## Computed mean nearest-neighbour distance and formation energy for crystals that contain zinc

For 13 crystals that contain zinc I computed the mean nearest-neighbour distance and formation energy with PBE. The calculations were carried out in GPAW 26.7.0, and the table summarizes the results.

```
crystal     structure  mean nearest-neighbour distance (Å)  formation energy (eV/atom)
ZnCdO2         Pmn2_1                                2.045                       -1.19
Mg3ZnCd2O6       C2/m                                2.140                       -1.83
ZnGe3O4          Cmmm                                2.276                       -0.76
ZnGa2S4           I-4                                2.331                       -0.74
Zn3CdSe2S2       P3m1                                2.421                       -0.72
ZnSnS3            R3c                                2.480                       -0.40
Sr2ZnPdSi6         Cm                                2.634                       -0.36
NaZn3Al        P6/mmm                                2.693                        0.04
ZnCdSn2Sb4        I-4                                2.747                       -0.05
CeZnCu           Imm2                                2.759                       -0.23
BaCaZn2Ge2      P-6m2                                2.795                       -0.48
ZnSnSe2        I4/mcm                                2.908                       -0.02
LuMgZn2       Heusler                                2.917                       -0.29
```

- At 0.04 eV/atom, the formation energy of NaZn3Al is the highest in the table. The lowest formation energy, -1.83 eV/atom, belongs to Mg3ZnCd2O6.
- On the whole, the formation energy rises with the mean nearest-neighbour distance: where the mean nearest-neighbour distance is larger, the formation energy is mostly higher too.
- This does not hold for LuMgZn2 and NaZn3Al. Although LuMgZn2 has the larger mean nearest-neighbour distance (2.917 Å against 2.693 Å), its formation energy (-0.29 eV/atom) is lower than that of NaZn3Al (0.04 eV/atom).
- A further exception is found for BaCaZn2Ge2 and Sr2ZnPdSi6: BaCaZn2Ge2 has the larger mean nearest-neighbour distance (2.795 Å against 2.634 Å), yet its formation energy of -0.48 eV/atom is lower than the -0.36 eV/atom of Sr2ZnPdSi6.
- I find a mean formation energy of -1.26 eV/atom for the 3 crystals that contain oxygen, and of -0.33 eV/atom for the rest.